# Computed mean nearest-neighbour distance and minimum direct gap for a set of films that contain zirconium

For 10 films that contain zirconium, the mean nearest-neighbour distance and minimum direct gap were calculated with r2SCAN in the unnamed code and are given in the table.

```
crystal            crystal structure                     film  mean nearest-neighbour distance (Å)  minimum direct gap (eV)
Zr2TaSiC4(11-20)                P3m1                    6.8 Å                                 2.00                    0.228
ZrCoBi(110)             half-Heusler                    8.8 Å                                 2.53                    0.411
Zr5Ti5Se2O18(100)                  –  10 Å, Se at the surface                                 1.97                    2.474
ZrZnN2(11-20)                   P3m1                    6.5 Å                                 1.94                    2.651
ZrTiO4(001)                     P2/c                   12.7 Å                                 1.93                    2.701
Zr2Ge4SO11(10-11)                  –   12 Å, S at the surface                                 1.89                    2.985
ZrGe2O6(10-10)                 P-31m                   12.7 Å                                 1.86                    3.464
ZrO2(010)                     Pca2_1                   10.1 Å                                 2.07                    3.904
ScZrTaO6(100)                 P4_2nm                    7.2 Å                                 1.96                    3.965
Sr2ZrTiO6(100)                  I4/m                    5.6 Å                                 2.01                    4.056
```

Knowing the mean nearest-neighbour distance of a crystal in this table says little about its minimum direct gap. For the 7 crystals that contain oxygen, the mean minimum direct gap is 3.364 eV, against 1.097 eV for the others. Zr2TaSiC4(11-20) (mean nearest-neighbour distance 2.00 Å) and Sr2ZrTiO6(100) (mean nearest-neighbour distance 2.01 Å) are close in mean nearest-neighbour distance but differ clearly in minimum direct gap, 0.228 eV against 4.056 eV.